**Calculated net spin moment per atom and density of states near the Fermi level of crystals that contain oxygen**

None of the numbers below were measured. The net spin moment per atom and density of states near the Fermi level of these 12 crystals that contain oxygen were calculated with revPBE in GPAW. These calculations start from structures that had already been relaxed with another method, PBEsol.

```
crystal                    net moment per atom (μB)  DOS within 0.2 eV of the Fermi level (states/eV per atom)
BaSrMn2O5 (Pmmm)                                0.8                                                      0.134
MnO2 (P4_2/mnm)                                 0.0                                                      0.166
AlCoO3 (cubic perovskite)                       0.1                                                      0.666
VSn2SbO6 (Pmm2)                                 0.1                                                      0.228
FeO (P4_2/mmc)                                  1.0                                                      0.927
YTiAl2O6 (P4/mmm)                               0.1                                                      0.251
Ce2O3 (P-3m1)                                   0.4                                                      1.885
BaFe2PbO6 (P4/mmm)                              0.7                                                      0.228
VO2 (P4_2/mnm)                                  0.3                                                      0.470
SrCaMn2O5 (Pmmm)                                0.8                                                      0.117
VPb2SbO6 (Pmm2)                                 0.1                                                      0.291
Sr2VSbO6 (P4/mmm)                               0.2                                                      0.236
```

Of all the crystals here, FeO has the largest net spin moment per atom (1.0 μB) and MnO2 the smallest (0.0 μB). In this set, the net spin moment per atom does not follow the density of states near the Fermi level in any obvious way. Among the 3 crystals that contain antimony, the mean net spin moment per atom is 0.1 μB. The remaining crystals average 0.5 μB.